Density of states near the Fermi level and formation energy of crystals of space group P2/m

Here we look at 11 crystals of space group P2/m. Their density of states near the Fermi level and formation energy, given in the table, come from calculations with PBEsol carried out in GPAW. Unlike the other columns, the mean atomic mass needs no calculation of this kind, since it follows from the formula.

```
crystal	DOS within 0.2 eV of the Fermi level (states/eV per atom)	formation energy (eV/atom)	mean atomic mass (u)
TiNb2MoN4	0.275	-1.1845	48.21
VCuCl2F	0.414	-1.0468	40.88
Cr2CuS4	0.514	-0.5773	42.25
ZnReS4	0.459	-0.3450	63.31
NiAgSe2S2	0.534	-0.1628	64.77
LiAg2	0.273	-0.1355	74.23
Fe3CoNiPt3	0.740	-0.1211	108.80
NbMo3	0.497	-0.0771	95.19
Ag3AuSn4	0.358	-0.0692	124.43
WMo3	0.583	-0.0041	117.92
Co2RhIr	1.472	0.2766	103.25
```

The formation energy ranges from -1.1845 eV/atom for TiNb2MoN4 up to 0.2766 eV/atom for Co2RhIr. The formation energy and the mean atomic mass tend to rise together: where the formation energy is higher, the mean atomic mass is usually higher too. A case that runs against it is Co2RhIr, whose formation energy of 0.2766 eV/atom exceeds the -0.0692 eV/atom of Ag3AuSn4, while its mean atomic mass of 103.25 u is lower than the value for Ag3AuSn4, 124.43 u.